### Calculated volume per atom and density of crystals that contain sodium

The volume per atom and density of 18 crystals that contain sodium are listed below. They were computed with SevenNet, using SevenNet-l3i5. The mean atomic mass is not a result of the calculations. It follows from the formula.

\begin{tabular}{lrrr}
\hline
crystal & mean atomic mass (u) & volume per atom (Å³) & density (g/cm³) \\
\hline
Na3CaLaSe4 (P-43m) & 63 & 32.854 & 3.2 \\
Na3Bi2 (C2/c) & 97 & 31.732 & 5.1 \\
Na2Mg2SiSe (Pmm2) & 34 & 27.054 & 2.1 \\
Na2ZnS2 (P2\_1/c) & 35 & 21.826 & 2.7 \\
KNa2ScF6 (Fm-3m) & 24 & 18.264 & 2.2 \\
Cs2NaFeF6 (Fm-3m) & 46 & 17.362 & 4.4 \\
NaCu2 (P6/mmm) & 50 & 15.698 & 5.3 \\
KNa2AlF6 (Fm-3m) & 23 & 15.645 & 2.4 \\
NaLaPb2O6 (P4/mmm) & 67 & 15.495 & 7.2 \\
Na4MnSN2 (P4/mmm) & 26 & 15.416 & 2.8 \\
NaClO3 (P2\_13) & 21 & 14.941 & 2.4 \\
NaLaSn2O6 (P4/mmm) & 50 & 13.612 & 6.0 \\
Na2CuO2 (Immm) & 28 & 13.406 & 3.5 \\
KNaNb2O6 (R3m) & 34 & 13.364 & 4.3 \\
NaLaTiO4 (I4mm) & 39 & 13.154 & 4.9 \\
Na2TaNbO6 (Pmm2) & 42 & 12.862 & 5.4 \\
NaNbO3 (R3c) & 33 & 12.590 & 4.3 \\
NaTi2O4 (Pnma) & 26 & 10.753 & 4.0 \\
\hline
\end{tabular}

- The mean atomic mass and the density tend to rise together. Where the mean atomic mass is higher, the density is mostly higher too.
- Na3CaLaSe4 does not fit the pattern when set beside NaLaTiO4. Its mean atomic mass is higher (63 u against 39 u). Its density is lower (3.2 g/cm³ against 4.9 g/cm³).
- Na3CaLaSe4 has the heavier atoms, yet it is the less dense of the two. The reason is the volume per atom, 32.854 Å³ for Na3CaLaSe4 and 13.154 Å³ for NaLaTiO4. The extra room more than makes up for the extra mass.

Some of these crystals exist only on paper. Calculations like these do not show whether they can be made.